Listed below are 9 films with (100) faces that contain silicon with their work function and mean nearest-neighbour distance, calculated in the unnamed code at the PBEsol level.

```
crystal         crystal structure                     film  work function (eV)  mean nearest-neighbour distance (Å)
BaSi(100)                    Cmcm                    4.9 Å                 2.3                                 2.76
ZrTi2Si3(100)                   –  11 Å, Zr at the surface                 3.5                                 2.65
ThGaSi(100)                 I-4m2                    4.2 Å                 3.7                                 2.63
WSiGe(100)                   I4mm                    6.5 Å                 4.9                                 2.57
HfTiSi3Ge(100)                 C2                    6.5 Å                 4.2                                 2.56
ThRh2Si2(100)              I4/mmm                    8.1 Å                 4.2                                 2.49
NiPdSi2(100)               Pmn2_1                    8.5 Å                 4.8                                 2.29
Co2NiSi6(100)              I4/mmm                    3.8 Å                 4.8                                 2.27
Si2GeSnC2(100)               Imm2                    9.3 Å                 4.4                                 2.01
```

The mean nearest-neighbour distance is largest for BaSi(100), at 2.76 Å, and smallest for Si2GeSnC2(100), at 2.01 Å. Ordering the crystals by mean nearest-neighbour distance shows that the work function is generally smaller where the mean nearest-neighbour distance is larger. The tendency does not hold for WSiGe(100) compared with Si2GeSnC2(100). Although the mean nearest-neighbour distance of WSiGe(100) is larger, at 2.57 Å against 2.01 Å, its work function of 4.9 eV is larger than the 4.4 eV of Si2GeSnC2(100).